**Table of mean nearest-neighbour distance and shear modulus for crystals of space group Pmmm**

The table lists the mean nearest-neighbour distance and shear modulus of 9 crystals of space group Pmmm. All values were calculated with PBE in VASP.

```
crystal    mean nearest-neighbour distance (Å)  shear modulus (GPa)
CsSnI2Cl                                  3.23                    6
CsGeI2Cl                                  3.09                    9
Sc2PBr2Cl                                 2.62                   33
VCoSi2                                    2.49                   33
Ta2AlCu                                   2.78                   68
Zr3GeO8                                   2.04                   91
AlIn3N4                                   2.22                  107
YSc2N3                                    2.30                  137
VAlB4                                     1.93                  170
```

The mean nearest-neighbour distance and the shear modulus tend to move in opposite directions. A larger mean nearest-neighbour distance mostly goes with a lower shear modulus. One exception is YSc2N3. It has a larger mean nearest-neighbour distance than Zr3GeO8 (2.30 Å against 2.04 Å), but a higher shear modulus (137 GPa against 91 GPa).

The shear modulus ranges from 6 GPa for CsSnI2Cl to 170 GPa for VAlB4. Split the table into the 3 crystals that contain chlorine and the rest. The mean shear modulus is 16 GPa for the first group and 101 GPa for the second. Not every crystal in this list may be possible to make. The calculations do not decide this. Some exist only on paper.